This record gives calculated minimum direct gap and ionisation energy for 11 single layers. The calculations were run in the unnamed plane-wave code with PBEsol.

```
crystal    minimum direct gap (eV)  ionisation energy (eV)
As2Te3                         0.8                   4.755
ZnGa2Se4                       0.7                   4.761
Sc2SnTe4                       0.9                   5.045
ZnGa2S4                        1.3                   5.223
ThTe3                          0.7                   5.540
ZnGa2O4                        0.6                   5.571
ZrPtSnSe6                      1.0                   5.677
BN                             4.6                   5.892
Al6Se5S                        2.0                   5.937
GaInS2                         2.1                   6.360
Y2MgH8                         2.7                   6.713
```

In most cases, the crystals with the larger minimum direct gap also showed the higher ionisation energy. The trend did not hold for As2Te3 compared with ZnGa2O4. Although As2Te3 had the larger minimum direct gap (0.8 eV versus 0.6 eV), its ionisation energy (4.755 eV) was lower than that of ZnGa2O4 (5.571 eV). Another departure from the tendency was recorded for Sc2SnTe4 against ThTe3. Although Sc2SnTe4 had the larger minimum direct gap of the two (0.9 eV versus 0.7 eV), its ionisation energy was lower than that of ThTe3 (5.045 eV versus 5.540 eV).